Crystals that contain rhodium and their Fermi velocity and c-axis product of resistivity and mean free path

The following table collects calculated values of the Fermi velocity and c-axis product of resistivity and mean free path for 10 crystals that contain rhodium. Each value was obtained with PBEsol, as implemented in VASP 6.6.1.

```
crystal   structure  mean Fermi velocity (×10⁵ m/s)  c-axis product of resistivity and mean free path (×10⁻¹⁶ Ω m²)
TaRhW2       P4/mmm                           4.094                                                           6.832
Co2RhRu        P3m1                           3.628                                                           6.232
RhRu3         P-6m2                           5.518                                                           7.165
TaCo2Rh      P4/mmm                           3.061                                                           9.213
RhSn      NiAs type                           7.716                                                          22.527
TiAlRhIr       P4mm                           3.053                                                          36.139
Cu2PtRh      P4/mmm                           2.590                                                           6.285
AlRh3         P-6m2                           2.977                                                          12.615
CoRh           P3m1                           3.027                                                           9.604
NiRh2        I4/mmm                           3.460                                                           3.901
```

No clear trend connects the Fermi velocity with the c-axis product of resistivity and mean free path here.